**Minimum direct gaps of crystals of space group Cm**

Below are minimum direct gaps of 12 crystals of space group Cm. We calculated them with GPAW at the PBE0@PBE level. We did not relax the structures again here. They had already been relaxed with PBE. The mean atomic mass follows directly from each formula.

| crystal | mean atomic mass (u) | minimum direct gap (eV) |
|---|---|---|
| Al2GaN3 | 27.6 | 5.12 |
| Si11Ge | 31.8 | 1.85 |
| AlGa2N3 | 34.7 | 4.34 |
| NaLi3Ta2Nb2O12 | 39.2 | 6.27 |
| YGaN2 | 46.7 | 3.63 |
| Al2Ga3InP6 | 47.0 | 2.72 |
| ZnCdSn2O6 | 51.1 | 3.26 |
| Ga3InP4 | 56.0 | 2.33 |
| Al3GaIn2As6 | 69.2 | 1.78 |
| Ga3SbAsP | 72.8 | 1.42 |
| MgSn4Se2S3 | 75.3 | 1.31 |
| Al4GaSb5 | 78.6 | 2.10 |

The minimum direct gap ranges from 1.31 eV for MgSn4Se2S3 to 6.27 eV for NaLi3Ta2Nb2O12. The minimum direct gap and the mean atomic mass tend to move in opposite directions. ZnCdSn2O6 breaks the pattern when set beside Si11Ge. Its minimum direct gap is larger (3.26 eV against 1.85 eV). Its mean atomic mass, however, is higher (51.1 u against 31.8 u). Among the entries, 3 contain nitrogen. Their minimum direct gap averages 4.36 eV, while the other crystals average 2.56 eV.